The table holds calculated elastic constant C44, minimum optical phonon frequency, Debye temperature and lattice parameter c. It covers 10 crystals of space group P-31m that contain oxygen. The calculations used PBEsol in the unnamed code.

```
crystal  C44 (GPa)  min. optical phonon at Γ (cm⁻¹)  elastic Debye temperature (K)  c (Å)
Y6O          29.76                               99                         279.21  5.594
SrBi2O6      34.90                               81                         299.97  5.341
Sc6O         39.84                              153                         430.44  5.132
CaCo2O6      49.29                              178                         526.95  4.984
CaRh2O6      43.47                              151                         415.07  4.823
CaIr2O6      41.82                              157                         334.32  4.800
CaRu2O6      41.58                              146                         421.86  4.765
Ti6NO2      106.72                              173                         654.61  4.729
ZrGe2O6     143.62                              172                         679.93  4.570
Mn2ZnO6      57.75                              150                         581.37  4.310
```

The minimum optical phonon frequency ranges from 81 cm⁻¹ for SrBi2O6 to 178 cm⁻¹ for CaCo2O6. As a rule, the minimum optical phonon frequency is higher where the elastic constant C44 is higher. The rule is not strict. Not every pair fits. For Mn2ZnO6 the elastic constant C44 is 57.75 GPa and the minimum optical phonon frequency is 150 cm⁻¹. For CaIr2O6 they are 41.82 GPa and 157 cm⁻¹. The minimum optical phonon frequency of Mn2ZnO6 is lower, although its elastic constant C44 is higher. The minimum optical phonon frequency is not monotonic in CaCo2O6 178 cm⁻¹, CaRh2O6 151 cm⁻¹, CaIr2O6 157 cm⁻¹, although only one element changes down the group.